## Calculated electronic permittivities of crystals that contain oxygen

The table below lists the electronic permittivities of 11 crystals that contain oxygen, which we calculate with r2SCAN+D3(BJ) in the unnamed code. The column for mean atomic mass comes from the formula alone and not from the calculations.

```
crystal               mean atomic mass (u)  electronic relative permittivity
ZrO2 (P4_2/mnm)                       41.1                              4.67
La2MgSiO6 (R-3)                       42.6                              4.37
CaBiAsO6 (P312)                       46.7                              3.96
BaSrCa2Nb2O9 (P-3m1)                  42.3                              3.71
La2MgTiO6 (R-3)                       44.6                              4.86
NaLiTa2O6 (R3)                        48.8                              3.71
SnO2 (rutile)                         50.2                              4.09
MgGeO3 (Cmcm)                         29.0                              3.63
In2O3 (R-3c)                          55.5                              4.44
SrO (NiAs type)                       51.8                              3.63
TiO2 (P4_2/mnm)                       26.6                              6.99
```

La2MgSiO6 and In2O3 have nearly the same electronic permittivity, 4.37 and 4.44, but their mean atomic mass differs clearly: 42.6 u against 55.5 u. In this table, the mean atomic mass does not follow the electronic permittivity in any clear way.